Summary: elastic constant C12 and Debye temperature of crystals of space group R3m

For 16 crystals of space group R3m I computed the elastic constant C12 and Debye temperature with PBEsol in VASP. The table gives the results.

```
crystal	C12 (GPa)	elastic Debye temperature (K)
Al3InAs4	43.68	331
CdHgS2	50.16	187
Al3InSb4	33.13	253
MgTe	30.50	180
AlBN2	174.64	1070
VAlC2	142.90	617
Al2GaIn2As5	40.59	298
YInN2	95.38	323
Cd4HgSe4S	43.83	176
Al3InP4	53.32	438
CdSnSeS	50.46	238
ZnCdTe2	31.78	186
Mg3Al2O6	150.48	634
Ga4In3Sb7	30.78	219
CsGeBr3	9.18	165
MgZnCd2O4	84.12	301
```

Of all entries, AlBN2 shows the highest elastic constant C12, at 174.64 GPa, while the lowest elastic constant C12 belongs to CsGeBr3, at 9.18 GPa. Most crystals with a higher Debye temperature also have a higher elastic constant C12. An exception to this tendency: Ga4In3Sb7 has a Debye temperature of 219 K, above the 176 K of Cd4HgSe4S, but its elastic constant C12 (30.78 GPa) is lower than that of Cd4HgSe4S (43.83 GPa).